Crystals of two elements: heat capacity at 300 K and mean nearest-neighbour distance

Values of heat capacity at 300 K and mean nearest-neighbour distance for 7 crystals of two elements are given below. They were calculated with VASP at the r2SCAN level. Mean atomic masses are given from the formula and are not calculation results.

```
crystal    structure  mean atomic mass (u)  isobaric heat capacity at 300 K (J/(K·mol of atoms))  mean nearest-neighbour distance (Å)
Au3Rh     Cu3Au type                   173                                                  25.9                               2.8623
HgTe     zinc blende                   164                                                  24.6                               2.8480
CdTe     zinc blende                   120                                                  24.4                               2.8397
MgTe             R3m                    76                                                  23.5                               2.7973
GaSb     zinc blende                    96                                                  23.9                               2.6567
Mn3Fe     Cu3Au type                    55                                                  24.4                               2.4431
HfO2        P4_2/nmc                    70                                                  19.2                               2.0520
```

For Au3Rh the heat capacity at 300 K is 25.9 J/(K·mol of atoms), the highest value here. For HfO2 it is 19.2 J/(K·mol of atoms), the lowest value. In most cases, the crystal with the larger mean nearest-neighbour distance also has the higher heat capacity at 300 K. The tendency does not hold for MgTe and Mn3Fe. Here MgTe has the larger mean nearest-neighbour distance, 2.7973 Å against 2.4431 Å, but a lower heat capacity at 300 K, 23.5 J/(K·mol of atoms) against 24.4 J/(K·mol of atoms).